**Computed formation energy, mean nearest-neighbour distance and Fermi velocity in a set of crystals of space group F-43m**

Listed here are 16 crystals of space group F-43m together with their formation energy, mean nearest-neighbour distance and Fermi velocity. The values were computed with r2SCAN in GPAW 26.7.0.

| crystal | formation energy (eV/atom) | mean nearest-neighbour distance (Å) | mean Fermi velocity (×10⁵ m/s) |
|---|---|---|---|
| Fe2CoPb | 0.36 | 2.645 | 3.15 |
| LuYCuOs | −0.30 | 2.927 | 5.96 |
| Cu2AgSb | 0.27 | 2.787 | 6.43 |
| LuYAuOs | −0.55 | 2.985 | 6.97 |
| CuAgPdBi | 0.08 | 2.863 | 8.17 |
| KZn2Ga | 0.31 | 3.017 | 8.17 |
| Li2InPd | −0.52 | 2.757 | 9.26 |
| Mg2CuGe | 0.12 | 2.809 | 9.41 |
| LiMgCdPd | −0.46 | 2.796 | 9.95 |
| Li2AuGe | −0.49 | 2.683 | 9.97 |
| LiMgHgPd | −0.45 | 2.804 | 10.05 |
| LiMgPtSn | −0.70 | 2.793 | 10.10 |
| LiMgPdSn | −0.59 | 2.801 | 10.15 |
| Ag2AuGe | 0.10 | 2.844 | 10.25 |
| Li2InCd | −0.35 | 2.907 | 11.35 |
| AlCu2Ag | −0.05 | 2.613 | 12.92 |

In this table the Fermi velocity and the mean nearest-neighbour distance show no clear relation. Of all entries, KZn2Ga has the largest mean nearest-neighbour distance (3.017 Å) and AlCu2Ag the smallest (2.613 Å).